# A look at crystals that contain silicon through their volume per atom, Poisson's ratio and Young's modulus

What follows is a table of 9 crystals that contain silicon. For each, the volume per atom, Poisson's ratio and Young's modulus come from calculations with rigid-ion Morse, carried out in LAMMPS 22 Jul 2025.

| crystal | volume per atom (Å³) | Poisson's ratio | Young's modulus (GPa) |
|---|---|---|---|
| SiGeSn2O8 (P2/m) | 10.358 | 0.2820 | 331.1 |
| Ca2SiO4 (P2_1/c) | 13.752 | 0.3531 | 70.1 |
| SrZnSi2O6 (C2/c) | 11.713 | 0.2793 | 145.3 |
| SiGe2SnO8 (C2/c) | 9.724 | 0.2750 | 366.3 |
| Li4SiGeO6 (Cm) | 10.534 | 0.2906 | 89.5 |
| CaLi2SiO4 (P3_121) | 11.116 | 0.3380 | 94.3 |
| Ti2SiSnO8 (Pmmm) | 10.317 | 0.3016 | 287.8 |
| SnSiO4 (C2) | 19.869 | 0.3394 | 45.2 |
| TiSi2GeO8 (Pm) | 9.115 | 0.2940 | 346.5 |

No crystal here exceeds Ca2SiO4 in Poisson's ratio, which reaches 0.3531, and none falls below SiGe2SnO8, at 0.2750. As a rule of thumb, the Poisson's ratio runs against the Young's modulus here. A crystal whose Young's modulus is higher mostly has a Poisson's ratio that is lower.

One exception is TiSi2GeO8. Its Young's modulus of 346.5 GPa is higher than the 145.3 GPa of SrZnSi2O6, but its Poisson's ratio, at 0.2940, is higher than that of SrZnSi2O6, at 0.2793. On average, the Poisson's ratio is 0.2854 for the 4 crystals that contain germanium and 0.3223 for the remaining ones.